We calculated the mean nearest-neighbour distance and density of 21 crystals of space group R3m with SevenNet-l3i5, using SevenNet. The results are given in the table. The mean atomic mass follows directly from the formula and was not calculated.

| crystal | mean nearest-neighbour distance (Å) | mean atomic mass (u) | density (g/cm³) |
|---|---|---|---|
| ScBN2 | 1.693 | 20.95 | 3.44 |
| CaTiO3 | 1.988 | 27.19 | 3.77 |
| CuScO2 | 1.998 | 35.12 | 4.50 |
| Si4PbC5 | 1.931 | 37.96 | 5.31 |
| Zn3Cu2O5 | 1.984 | 40.32 | 5.52 |
| HfTi2V2N5 | 2.114 | 44.61 | 7.65 |
| TiCrAsC | 2.165 | 46.70 | 6.34 |
| MgRhP2 | 2.300 | 47.29 | 3.80 |
| ZnGaPS | 2.365 | 49.53 | 3.99 |
| Li2Ta3MnO8 | 2.040 | 52.83 | 7.38 |
| ScInCd3O6 | 2.182 | 53.91 | 5.88 |
| Al4Sb2AsP | 2.526 | 57.17 | 3.65 |
| AlIn3P2N2 | 2.174 | 57.68 | 5.00 |
| GaAlAs2 | 2.486 | 61.64 | 4.31 |
| In2CO | 2.190 | 64.41 | 6.30 |
| Hf2VMo2N5 | 2.140 | 66.99 | 10.50 |
| Mn2TeS | 2.486 | 67.38 | 4.24 |
| CuSbSeO | 2.295 | 70.07 | 6.19 |
| TiCrNi2Sb2 | 2.564 | 76.79 | 7.32 |
| GaInSbN | 2.210 | 80.08 | 5.90 |
| CdHgS2 | 2.582 | 94.28 | 5.86 |

Crystals with a higher mean atomic mass mostly have a larger mean nearest-neighbour distance as well. Hf2VMo2N5 and MgRhP2 go against this tendency. The mean atomic mass of Hf2VMo2N5 is higher (66.99 u against 47.29 u), yet its mean nearest-neighbour distance is smaller (2.140 Å against 2.300 Å). The mean nearest-neighbour distance is largest for CdHgS2 and smallest for ScBN2.